The table lists the band gap, mean nearest-neighbour distance and density of 7 crystals of space group P6_322, calculated with WC in SIESTA. The mean atomic mass is not a calculated result. It follows from the formula. Band gaps calculated with WC are usually smaller than measured ones.

| crystal | mean atomic mass (u) | band gap (eV) | mean nearest-neighbour distance (Å) | density (g/cm³) |
|---|---|---|---|---|
| SiO2 | 20.0 | 6.3 | 1.62 | 2.1 |
| CO2 | 14.7 | 5.6 | 1.39 | 2.8 |
| GeO2 | 34.9 | 3.1 | 1.76 | 3.3 |
| Al5W | 53.1 | 0.0 | 2.75 | 5.8 |
| Al5Mo | 38.5 | 0.0 | 2.74 | 4.2 |
| MgNi2Te3 | 87.4 | 0.0 | 2.71 | 7.1 |
| Cu5W | 83.6 | 0.0 | 2.55 | 11.4 |

In the table, Cu5W has the highest density, at 11.4 g/cm³, and SiO2 has the lowest density, at 2.1 g/cm³. A higher density generally goes with a higher mean atomic mass. An exception: CO2, with a higher density than SiO2 (2.8 g/cm³ against 2.1 g/cm³), has a mean atomic mass of 14.7 u, which is lower than the 20.0 u of SiO2. Density equals mean atomic mass over volume per atom. For SiO2 the mean atomic mass is larger than for CO2, but the volume per atom is also larger, 15.49 Å³ against 8.82 Å³, and by a greater factor. Hence SiO2 is the less dense crystal.